## Ionisation energy and minimum direct gap across films with (11-20) faces that contain arsenic

Using GPAW 26.7.0 with MS2, we calculated the ionisation energy and minimum direct gap of 8 films with (11-20) faces that contain arsenic. The table summarises these values. All structures had first been relaxed with PBE, and the calculations were then done on those structures.

| crystal | crystal structure | film | ionisation energy (eV) | minimum direct gap (eV) |
|---|---|---|---|---|
| Ga3SbAsP(11-20) | P3m1 | 6.2 Å | 5.187 | 0.54 |
| GaInSbAs(11-20) | P3m1 | 8.7 Å | 5.048 | 1.14 |
| GaAlAs2(11-20) | R3m | 8.1 Å | 5.428 | 1.73 |
| AlAs(11-20) | wurtzite | 16.2 Å | 5.590 | 1.98 |
| GaInAs2(11-20) | R3m | 4.2 Å | 5.346 | 1.89 |
| CaGa2As2(11-20) | R-3m | 4.0 Å | 4.208 | 1.35 |
| Al2AsP(11-20) | R3m | 17.9 Å | 5.739 | 1.72 |
| AlInAs2(11-20) | R3m | 8.4 Å | 5.381 | 1.56 |

Among these crystals, Al2AsP(11-20) has the highest ionisation energy, at 5.739 eV, and CaGa2As2(11-20) the lowest ionisation energy, at 4.208 eV. Crystals with a larger minimum direct gap mostly have a higher ionisation energy as well, although this is a tendency rather than a strict rule.

Compare GaInAs2(11-20) with Al2AsP(11-20). Although the minimum direct gap of GaInAs2(11-20) (1.89 eV) is larger than that of Al2AsP(11-20) (1.72 eV), the ionisation energy of GaInAs2(11-20) (5.346 eV) is lower than that of Al2AsP(11-20) (5.739 eV). Averaged over the 4 crystals that contain aluminium, the ionisation energy is 5.534 eV, compared with 4.947 eV for the remaining crystals.